**Crystals of the NiAs type that contain boron: computed volume per atom and density**

The table lists 8 crystals of the NiAs type that contain boron. For each, it gives the volume per atom and density. The values were calculated with PBE in VASP.

```
crystal,volume per atom (Å³),density (g/cm³)
BBi,18.90,9.65
BTe,16.90,6.80
BAs,12.59,5.65
BSe,13.44,5.55
ZrB,15.38,5.51
TiB,12.23,3.98
BN,5.43,3.79
BP,10.32,3.36
```

The volume per atom was largest for BBi (18.90 Å³) and smallest for BN (5.43 Å³). We saw a tendency in the table. Where the volume per atom was larger, the density was mostly higher too.

The tendency failed for ZrB and BAs. ZrB had a larger volume per atom (15.38 Å³ against 12.59 Å³). But its density of 5.51 g/cm³ was lower than the 5.65 g/cm³ of BAs. Density was found as mass per atom over volume per atom. The mass was in u and the volume in Å³. The factor 1.6605 turned this into g/cm³.